### Crystals of three elements: maximum atomic spin moment and band gap on the k-point mesh

The maximum atomic spin moment and band gap on the k-point mesh of 8 crystals of three elements were calculated with r2SCAN in VASP 6.6.1 and are tabulated below. Structures had previously been relaxed with PBE+U. A gap below 0.1 eV counts as zero. Unlike the other quantities, the mean atomic mass is taken from the formula rather than calculated.

<table>
<tr><th>crystal</th><th>structure</th><th>mean atomic mass (u)</th><th>max. spin moment of an atom (μB)</th><th>gap on the k-point mesh (eV)</th></tr>
<tr><td>Lu3MnO6</td><td>Cmc2_1</td><td>67.58</td><td>3.62</td><td>1.2</td></tr>
<tr><td>LuV3O9</td><td>P2_1/m</td><td>36.29</td><td>0.00</td><td>1.1</td></tr>
<tr><td>Ni3PdF8</td><td>R-3</td><td>36.21</td><td>1.76</td><td>1.9</td></tr>
<tr><td>Fe2As2O7</td><td>C2/m</td><td>33.96</td><td>3.66</td><td>0.1</td></tr>
<tr><td>Fe2AsO5</td><td>C2/c</td><td>33.33</td><td>3.99</td><td>0.0</td></tr>
<tr><td>MnCuF4</td><td>Cmmm</td><td>32.41</td><td>4.52</td><td>0.0</td></tr>
<tr><td>Ti2Mn3O8</td><td>Cmce</td><td>29.89</td><td>4.45</td><td>0.0</td></tr>
<tr><td>Na2V6O15</td><td>Cm</td><td>25.72</td><td>0.91</td><td>0.0</td></tr>
</table>

The mean atomic mass broadly follows the band gap on the k-point mesh: crystals whose band gap on the k-point mesh is larger mostly have a higher mean atomic mass. Ni3PdF8 departs from this: its band gap on the k-point mesh is larger than that of Lu3MnO6 (1.9 eV against 1.2 eV), yet its mean atomic mass is lower (36.21 u against 67.58 u).